### Formation energy and volume per atom across crystals of space group R3m

For 10 crystals of space group R3m we now have formation energy and volume per atom, calculated at the PET-OMAD-S+D3(BJ) level in UPET 0.3.1. They are all in the table.

| crystal | formation energy (eV/atom) | volume per atom (Å³) |
|---|---|---|
| YSc2In2N5 | -1.2412 | 12.0 |
| NaHS | -0.7957 | 15.5 |
| ScGaIn2N4 | -0.5703 | 11.2 |
| BiSbS3 | -0.4350 | 23.2 |
| Bi2TeSeS | -0.3276 | 27.3 |
| BiSbSe3 | -0.3167 | 25.7 |
| Ga2AsP | -0.3145 | 20.7 |
| BiSbTe2S | -0.2788 | 27.9 |
| BiSbTe3 | -0.1701 | 30.5 |
| Ga4InSb5 | -0.0398 | 28.6 |

On the whole, crystals with a larger volume per atom also have a higher formation energy, though not every pair follows this. Compare Bi2TeSeS with Ga2AsP: volume per atom is 27.3 Å³ and 20.7 Å³, formation energy is -0.3276 eV/atom and -0.3145 eV/atom. So Bi2TeSeS has the larger volume per atom but the lower formation energy.